Minimum direct gap, volume per atom and density of crystals of space group Cm

VASP was used to calculate minimum direct gap, volume per atom and density at the r2SCAN level for 12 crystals of space group Cm, and the table reports the values obtained.

| crystal | minimum direct gap (eV) | volume per atom (Å³) | density (g/cm³) |
|---|---|---|---|
| ScGa3O6 | 3.5 | 10.6 | 5.5 |
| Sc2GaInN4 | 1.9 | 11.3 | 6.1 |
| Sc3Al4GaN8 | 3.7 | 11.9 | 3.7 |
| Y2Al3BN6 | 2.7 | 12.0 | 4.1 |
| KPH2SO3 | 5.4 | 14.2 | 2.2 |
| ScAl2B5P8 | 0.6 | 15.0 | 2.8 |
| AlGaPN | 0.5 | 15.1 | 3.9 |
| La3LuO6 | 4.4 | 15.5 | 7.4 |
| Si13Ge | 1.0 | 20.3 | 2.6 |
| AlGa2InP4 | 1.5 | 21.6 | 3.9 |
| Ta2Nb4S15 | 0.7 | 23.2 | 4.1 |
| Mg5HgTe6 | 2.1 | 34.0 | 4.4 |

The largest value of density is found for La3LuO6, the smallest for KPH2SO3. The two values are 7.4 g/cm³ and 2.2 g/cm³. Minimum direct gap and density do not follow each other in any evident way here.

Synthesizability is outside the scope of these calculations, and some of the crystals exist only on paper.